# Crystals that contain sodium: band gap and density

The following table collects band gap and density for 12 crystals that contain sodium. These are calculated values, obtained with PBEsol using SIESTA.

| crystal | structure | band gap (eV) | density (g/cm³) |
|---|---|---|---|
| NaCl | rock salt | 5.1 | 2.2 |
| Na6S2ClO8F | Fm-3m | 4.8 | 2.5 |
| Na2BrCl | P4/mmm | 4.6 | 2.8 |
| Na2GeO3 | Cmc2_1 | 2.9 | 3.3 |
| KNaTaNbO6 | Pmmm | 1.7 | 5.7 |
| K2NaGaAs2 | Ibam | 0.9 | 3.3 |
| Na2SO | P31m | 0.9 | 2.3 |
| NaLi2LaSb2 | P-3m1 | 0.2 | 4.8 |
| Na2LiSb3S6 | P2/m | 0.0 | 4.1 |
| NaO | P4_2/mmc | 0.0 | 2.0 |
| NaAgF3 | cubic perovskite | 0.0 | 3.9 |
| Na2F | CdI2 type | 0.0 | 1.8 |

Among the crystals in the table, KNaTaNbO6 has the highest density (5.7 g/cm³), and Na2F has the lowest density (1.8 g/cm³). No clear connection between the density and the band gap can be seen among the crystals listed.